# Table of transverse speed of sound, formation energy and effective electron mass for crystals that contain oxygen

Here we compare 9 crystals that contain oxygen. We calculate their transverse speed of sound, formation energy and effective electron mass with PBEsol, using the unnamed code.

\begin{tabular}{lrrr}
\hline
crystal & transverse speed of sound (km/s) & formation energy (eV/atom) & electron mass (mₑ) \\
\hline
WMoSn2O10 (Pm) & 1.52 & -1.660 & 1.6 \\
SiGeSn2O8 (C2) & 1.83 & -1.792 & 0.5 \\
AlInCdO4 (R3m) & 2.50 & -1.929 & 0.2 \\
NbGaO4 (P2/c) & 3.64 & -2.394 & 1.0 \\
KNaNb2O6 (R3m) & 2.52 & -2.570 & 0.7 \\
Zr3GeO8 (Cmmm) & 4.27 & -2.966 & 0.7 \\
CaZrAl2O6 (P4/mmm) & 5.40 & -3.014 & 0.6 \\
Y3InO6 (Pc) & 3.28 & -3.084 & 0.4 \\
Sr3TaAl3Si2O14 (P321) & 3.37 & -3.109 & 0.9 \\
\hline
\end{tabular}

We find the highest transverse speed of sound for CaZrAl2O6, at 5.40 km/s, and the lowest transverse speed of sound for WMoSn2O10, at 1.52 km/s. Where the transverse speed of sound is higher, the formation energy tends to be lower. The tendency fails for NbGaO4 against Y3InO6: the transverse speed of sound of NbGaO4 is higher (3.64 km/s versus 3.28 km/s), and still its formation energy is higher (−2.394 eV/atom versus −3.084 eV/atom). Compare AlInCdO4 and KNaNb2O6. Their transverse speed of sound nearly matches (2.50 km/s, 2.52 km/s), while the formation energy clearly differs (−1.929 eV/atom, −2.570 eV/atom).